### Mean nearest-neighbour distance, surface energy and band gap of films that contain oxygen

Here we have 8 films that contain oxygen, and for each of them the mean nearest-neighbour distance, surface energy and band gap as calculated with PBEsol. The calculations were run in GPAW.

| crystal | crystal structure | film | mean nearest-neighbour distance (Å) | surface energy (J/m²) | band gap (eV) |
|---|---|---|---|---|---|
| Y2Si2O7(110) | C2/m | 10.7 Å | 1.74 | 1.04 | 4.3 |
| Nb2O5(110) | C2/m | 3.7 Å | 1.82 | 0.60 | 2.7 |
| TiO2(001) | Pnma | 13.6 Å | 1.83 | 0.79 | 2.7 |
| GeO2(100) | P4_2/mnm | 11.1 Å | 1.87 | 1.11 | 2.0 |
| NaCoO2(11-20) | R-3m | 7.2 Å | 1.98 | 1.81 | 0.0 |
| SbO2(001) | C2/c | 14.3 Å | 2.00 | 1.60 | 0.0 |
| ZrHfO4(010) | Pc | 10.5 Å | 2.01 | 1.52 | 3.9 |
| ZrO2(100) | P4_2/nmc | 5.4 Å | 2.06 | 1.78 | 2.6 |

If we compare the surface energy with the mean nearest-neighbour distance, we find that the two rise together for the most part. The tendency does not always hold. For NaCoO2(11-20) the surface energy is 1.81 J/m², for ZrHfO4(010) it is 1.52 J/m². The mean nearest-neighbour distance of NaCoO2(11-20) is 1.98 Å, which is smaller than the 2.01 Å of ZrHfO4(010).